The table lists the maximum shift of a host atom and defect formation energy of 6 hydrogen interstitials in crystals that contain oxygen. All values were calculated with SevenNet-0 in SevenNet.

| crystal | crystal structure | defect | max. shift of a host atom (Å) | defect formation energy (eV) |
|---|---|---|---|---|
| In2CdO4 | spinel | H interstitial, cell of 29 atoms | 0.43 | 0.21 |
| LiTaO3 | R3c | H interstitial, cell of 41 atoms | 1.07 | 0.21 |
| Zr2HfTiO8 | Cmm2 | H interstitial, cell of 25 atoms | 0.30 | 0.31 |
| Ba2ZrSnO6 | P4/mmm | H interstitial, cell of 31 atoms | 0.17 | 0.84 |
| AlGaIn2O6 | P-6m2 | H interstitial, cell of 31 atoms | 0.41 | 0.88 |
| HfO2 | Pca2_1 | H interstitial, cell of 25 atoms | 0.15 | 1.64 |

Compare the defect formation energy with the maximum shift of a host atom. Where the defect formation energy is higher, the maximum shift of a host atom tends to be smaller. Compare the H interstitial in AlGaIn2O6 with the H interstitial in Zr2HfTiO8. The H interstitial in AlGaIn2O6 has a defect formation energy of 0.88 eV, the H interstitial in Zr2HfTiO8 one of 0.31 eV. Still, the H interstitial in AlGaIn2O6 has a larger maximum shift of a host atom, with 0.41 Å against 0.30 Å. We consider neutral defects only. The defect energies refer to exchange of atoms with the pure elements.